I calculated the volume per atom and minimum direct gap of 9 crystals of space group C2/m with PBEsol, using the unnamed plane-wave code, and the table lists the results. I did not calculate the mean atomic mass: it follows from the formula alone.

| crystal | volume per atom (Å³) | mean atomic mass (u) | minimum direct gap (eV) |
|---|---|---|---|
| LiMnO2 | 9.2 | 23.5 | 0.3 |
| AgRhS2O8 | 12.4 | 33.6 | 1.2 |
| NaRhS2O8 | 12.2 | 26.5 | 1.4 |
| NaAuO2 | 13.4 | 63.0 | 1.6 |
| Ga2O3 | 10.6 | 37.5 | 2.2 |
| Ba2TaBiO6 | 15.5 | 76.1 | 2.4 |
| CaC2 | 15.6 | 21.4 | 2.6 |
| Nb2O5 | 13.9 | 38.0 | 2.9 |
| Ba2LaNbO6 | 15.8 | 60.2 | 3.3 |

I find the largest minimum direct gap for Ba2LaNbO6 and the smallest for LiMnO2, at 3.3 eV and 0.3 eV respectively. A larger minimum direct gap mostly goes with a larger volume per atom in this table. Ga2O3 has a larger minimum direct gap than AgRhS2O8 (2.2 eV against 1.2 eV), yet its volume per atom is smaller: 10.6 Å³ against 12.4 Å³.